Computed elastic constant C11 and maximum zone-centre phonon frequency without LO shift of selected crystals of space group R3m that contain selenium

Listed below are the elastic constant C11 and maximum zone-centre phonon frequency without LO shift of 12 crystals of space group R3m that contain selenium. All values were calculated at the LDA level, with CP2K 2026.2 used throughout.

| crystal | C11 (GPa) | max. phonon at Γ, no LO shift (cm⁻¹) |
|---|---|---|
| SbAsTeSe2 | 105.66 | 207.84 |
| BiSbSe3 | 100.80 | 195.37 |
| SnSb2Te2Se2 | 92.22 | 181.49 |
| Sc2Te2Se | 90.92 | 267.27 |
| Al2TeSe | 87.67 | 446.78 |
| MgCdSeS | 86.72 | 345.59 |
| GaInSe2 | 84.49 | 270.75 |
| InSbTe2Se | 83.88 | 177.19 |
| ZnSnSe2 | 78.69 | 250.91 |
| In2SeS | 78.04 | 270.81 |
| GaTlTeSe | 70.18 | 238.76 |
| In2TeSe | 64.54 | 215.26 |

For the crystals listed, the elastic constant C11 does not follow the maximum zone-centre phonon frequency without LO shift in any evident way. When the crystals are divided according to whether they contain antimony, mean maximum zone-centre phonon frequencies without LO shift of 190.47 cm⁻¹ (for the 4 that do) and 288.27 cm⁻¹ (for the others) are found.